Runs in VASP with optB88-vdW gave the formation energy, volume per atom, band gap and density of the 8 crystals that contain oxygen listed in the table.

```
crystal    structure  formation energy (eV/atom)  volume per atom (Å³)  band gap (eV)  density (g/cm³)
Sr2TiSnO6     P4/mcc                      -3.009                  12.8            2.5            5.663
LiNb2AgO6         R3                      -2.383                  11.9            2.1            5.511
MgP2O6          C2/m                      -2.369                  11.2            4.9            3.004
ZrHfSO          P3m1                      -2.079                  14.8            0.0            8.895
Hf2SO          P-6m2                      -2.000                  14.6            0.0           11.542
Sr3GaO         Pm-3m                      -1.418                  26.8            0.0            4.325
Y6Al2O         Fm-3m                      -0.913                  24.0            0.0            4.632
CuBiO2          P4mm                      -0.912                  14.6            0.0            8.685
```

The largest volume per atom in the table was found for Sr3GaO, at 26.8 Å³. The smallest volume per atom was that of MgP2O6, at 11.2 Å³. The table showed a tendency for the volume per atom to be smaller in crystals whose band gap was larger. One case ran the other way: Sr2TiSnO6, with the larger band gap (2.5 eV against 2.1 eV for LiNb2AgO6), had a volume per atom of 12.8 Å³, larger than the 11.9 Å³ of LiNb2AgO6.

Not all of these crystals have necessarily been made. Some exist only on paper, and the calculations did not decide the question.